# Table of formation energy and lattice parameter a for crystals with the rock-salt structure

This table holds calculated formation energy and lattice parameter a for 10 crystals with the rock-salt structure. The method is PET-MAD-S 1.6, the program UPET.

```json
[
  {"crystal": "BP", "formation energy (eV/atom)": 0.706, "a (Å)": 4.26},
  {"crystal": "CdAs", "formation energy (eV/atom)": 0.072, "a (Å)": 5.59},
  {"crystal": "GaSb", "formation energy (eV/atom)": 0.063, "a (Å)": 5.74},
  {"crystal": "AlSb", "formation energy (eV/atom)": 0.044, "a (Å)": 5.73},
  {"crystal": "GaP", "formation energy (eV/atom)": -0.027, "a (Å)": 5.11},
  {"crystal": "InSb", "formation energy (eV/atom)": -0.047, "a (Å)": 6.08},
  {"crystal": "InSe", "formation energy (eV/atom)": -0.556, "a (Å)": 5.87},
  {"crystal": "TlI", "formation energy (eV/atom)": -0.891, "a (Å)": 7.04},
  {"crystal": "CsCl", "formation energy (eV/atom)": -2.258, "a (Å)": 6.99},
  {"crystal": "BaSe", "formation energy (eV/atom)": -2.418, "a (Å)": 6.64}
]
```

A larger lattice parameter a tends to go with a lower formation energy. Against this tendency, GaSb has a larger lattice parameter a than GaP (5.74 Å against 5.11 Å) and yet a higher formation energy (0.063 eV/atom against -0.027 eV/atom).